For 9 crystals that contain iron, the density and mean nearest-neighbour distance were calculated with LDA using CP2K. The results are collected in the following table.

| crystal | density (g/cm³) | mean nearest-neighbour distance (Å) |
|---|---|---|
| Mn2FeC6N6 (P-31m) | 2.9 | 1.357 |
| LaFe4P12 (Im-3) | 5.3 | 2.257 |
| FeN (zinc blende) | 6.5 | 1.794 |
| FeCoSb2PS (Pm) | 7.3 | 2.310 |
| MnFe3N (Pm-3m) | 7.6 | 2.013 |
| BiFeO3 (P4mm) | 8.3 | 1.970 |
| TlFe3Te3 (P6_3/m) | 8.4 | 2.660 |
| FeSb2 (Pnnm) | 8.6 | 2.521 |
| FeNi (CsCl type) | 8.9 | 2.407 |

- Ordering the crystals by mean nearest-neighbour distance shows that the density mostly follows. Those with a larger mean nearest-neighbour distance usually have a higher density.
- A counterexample is provided by LaFe4P12 and BiFeO3. The former has the larger mean nearest-neighbour distance, 2.257 Å as opposed to 1.970 Å, but the lower density, 5.3 g/cm³ as opposed to 8.3 g/cm³.
- The largest mean nearest-neighbour distance in the table belongs to TlFe3Te3 (2.660 Å), whereas the smallest mean nearest-neighbour distance is found for Mn2FeC6N6 (1.357 Å).